**Maximum gap near the Fermi level, maximum atomic spin moment and outward shift of the neighbours of point defects in crystals that contain cadmium**

Here you find 7 point defects in crystals that contain cadmium with their maximum gap near the Fermi level, maximum atomic spin moment and outward shift of the neighbours, all calculated with PBEsol using VASP 6.6.1.

```
crystal       crystal structure                                                                         defect  max. gap near the Fermi level (eV)  max. spin moment of an atom (μB)  mean outward shift of neighbours (Å)
MgAl2Ga2CdO8               Imm2                                            Mg-on-Al antisite, cell of 28 atoms                                2.89                             0.124                                 0.122
MgCdSn2O6                    R3                                                   Mg vacancy, cell of 39 atoms                                1.76                             0.137                                 0.121
CdSnF6                      R-3  Cd-on-Sn antisite, +1.2% biaxial strain in the (0001) plane, cell of 32 atoms                                3.20                             0.285                                 0.106
Mg2ZnCdO4                    Pm                                     Mg vacancy (site 2 of 2), cell of 31 atoms                                1.42                             0.322                                 0.191
Ga2CdO4                  spinel                                                   Cd vacancy, cell of 27 atoms                                1.56                             0.376                                 0.041
ZnCdSnO4                   Pmma                                                   Zn vacancy, cell of 27 atoms                                0.73                             0.416                                 0.081
MnCd4S5                     R3m                                      S vacancy (site 1 of 5), cell of 29 atoms                                0.39                             4.300                                -0.417
```

No crystal in the table has a maximum gap near the Fermi level above that of the Cd-on-Sn antisite in CdSnF6 (3.20 eV) or below that of the S vacancy in MnCd4S5 (0.39 eV). I see a tendency for maximum gap near the Fermi level and maximum atomic spin moment to move in opposite directions, with some exceptions. There are exceptions, such as the Cd-on-Sn antisite in CdSnF6 and the Mg-on-Al antisite in MgAl2Ga2CdO8: the Cd-on-Sn antisite in CdSnF6 has the larger maximum gap near the Fermi level (3.20 eV against 2.89 eV), yet its maximum atomic spin moment is larger (0.285 μB against 0.124 μB).